### Results for crystals of space group Pm that contain nitrogen: band gap, lattice parameter b and heat capacity at 300 K

Calculations with PBEsol in VASP gave the band gap, lattice parameter b and heat capacity at 300 K of 6 crystals of space group Pm that contain nitrogen, which are listed in the table.

| crystal | band gap (eV) | b (Å) | isobaric heat capacity at 300 K (J/(K·mol of atoms)) |
|---|---|---|---|
| Ba3SrBr2N2 | 1.046 | 4.025 | 24 |
| BaSr3Br2N2 | 1.517 | 3.933 | 24 |
| Sr3CaBr2N2 | 1.872 | 3.837 | 24 |
| Al3InN4 | 2.073 | 3.200 | 17 |
| SrCa3Br2N2 | 2.108 | 3.724 | 23 |
| GaAl3N4 | 3.449 | 3.130 | 16 |

The heat capacity at 300 K mostly rose with the lattice parameter b across the table.